**Calculated minimum direct gaps of crystals that contain tellurium**

This entry gives the calculated minimum direct gaps for 9 crystals that contain tellurium, obtained with PBEsol in SIESTA 5.4.2. Before these calculations, a relaxation with LDA fixed the crystal structures. The calculations do not produce the mean atomic mass. The formula alone determines it.

| crystal | structure | minimum direct gap (eV) | mean atomic mass (u) |
|---|---|---|---|
| Na2Li2TeSe | P4mm | 2.14 | 44.41 |
| CdTe | zinc blende | 0.89 | 120.00 |
| MgCd2HgTe4 | Pm | 0.79 | 120.01 |
| Zn5TeSe4 | R3m | 0.73 | 77.04 |
| Pb4Te3Se | R-3m | 0.56 | 161.32 |
| Cd6TeSe5 | Cm | 0.54 | 99.74 |
| Na2Cu2TeSe | P4mm | 0.38 | 63.27 |
| Ge5Te4S | Cm | 0.33 | 90.56 |
| Na2Ag2TeSe | P4mm | 0.19 | 78.05 |

The minimum direct gap ranges from 0.19 eV for Na2Ag2TeSe to 2.14 eV for Na2Li2TeSe. No clear pattern connects the minimum direct gaps in this table with the mean atomic masses. Such calculations do not reveal whether each of these crystals can be made. A few of them exist only on paper.